The maximum zone-centre phonon frequency without LO shift, lattice parameter a and minimum optical phonon frequency listed here for 6 crystals of the CdI2 type are calculated values. We obtained them with r2SCAN in VASP.

| crystal | max. phonon at Γ, no LO shift (cm⁻¹) | a (Å) | min. optical phonon at Γ (cm⁻¹) |
|---|---|---|---|
| BaPb2 | 106.23 | 4.923 | 75 |
| BaSn2 | 155.87 | 4.704 | 86 |
| MgAl2 | 294.99 | 2.950 | 135 |
| BaSi2 | 402.63 | 4.054 | 139 |
| CaSi2 | 437.64 | 3.877 | 180 |
| Cr2C | 707.53 | 2.821 | 262 |

Across the table, a larger lattice parameter a tends to go with a lower minimum optical phonon frequency. BaSi2 and MgAl2 are an example where the tendency fails: the lattice parameter a of BaSi2 is larger (4.054 Å against 2.950 Å), and still its minimum optical phonon frequency, 139 cm⁻¹, is higher than the 135 cm⁻¹ found for MgAl2.